### Minimum direct gaps for a set of crystals of space group P-4m2

This file holds minimum direct gaps for 17 crystals of space group P-4m2. The values come from PBE calculations run in CP2K. The crystal structures were relaxed with PBEsol before these calculations. Mean atomic mass comes from the chemical formula, not from the calculations.

```
crystal	mean atomic mass (u)	minimum direct gap (eV)
Ta2GeSnO8	56.77	0.620
YTaO4	55.64	2.870
HfSn3O8	55.22	1.406
ZrHf2TiO8	52.01	2.318
ZrHf2SiO8	50.36	1.851
HfTiO4	48.39	2.439
Zr3HfO8	48.35	4.199
Al2Ga3InP6	46.98	1.495
RbTiCuN2	44.98	1.266
ZrTiS4	44.56	0.329
Si7Sn	39.41	0.492
CaZnO2	34.36	1.975
Zr2SiGeO8	34.26	1.473
Si7Ge	33.65	0.887
TiGeO4	30.75	2.034
Ti3GeO8	28.69	2.361
AlBP2	24.93	0.742
```

In this table, the mean atomic mass says little about the minimum direct gap. HfTiO4 and Zr3HfO8 have nearly the same mean atomic mass (48.39 u and 48.35 u). Their minimum direct gap differs clearly: 2.439 eV against 4.199 eV. Zr3HfO8 has the largest minimum direct gap in the table, 4.199 eV. ZrTiS4 has the smallest minimum direct gap, 0.329 eV.

The calculations cannot tell whether each crystal can be made. Some of them are known only from calculations.